## Table of minimum direct gaps for crystals that contain selenium

For 9 crystals that contain selenium, the minimum direct gaps below were calculated with WC using FLEUR MaX-R8.1. Geometries come from a prior relaxation with PBEsol. The formula, not the calculation, gives the mean atomic mass.

| crystal | structure | mean atomic mass (u) | minimum direct gap (eV) |
|---|---|---|---|
| Pb2TeSe | P-4m2 | 155 | 0.70 |
| HgSe | P3_221 | 140 | 0.66 |
| Cd3TeSe2 | Cmc2_1 | 104 | 0.18 |
| Ba3SeS2 | P-3m1 | 93 | 2.05 |
| ZnCd3Se4 | P3m1 | 90 | 0.52 |
| Ge3TeSeS | Cm | 76 | 0.34 |
| BeCdSeS | R3m | 58 | 1.82 |
| Ga2Cu2SeS3 | C2 | 55 | 0.51 |
| Na2Li2SeO | R3m | 26 | 1.63 |

Across these crystals, mean atomic mass and minimum direct gap vary without a clear connection.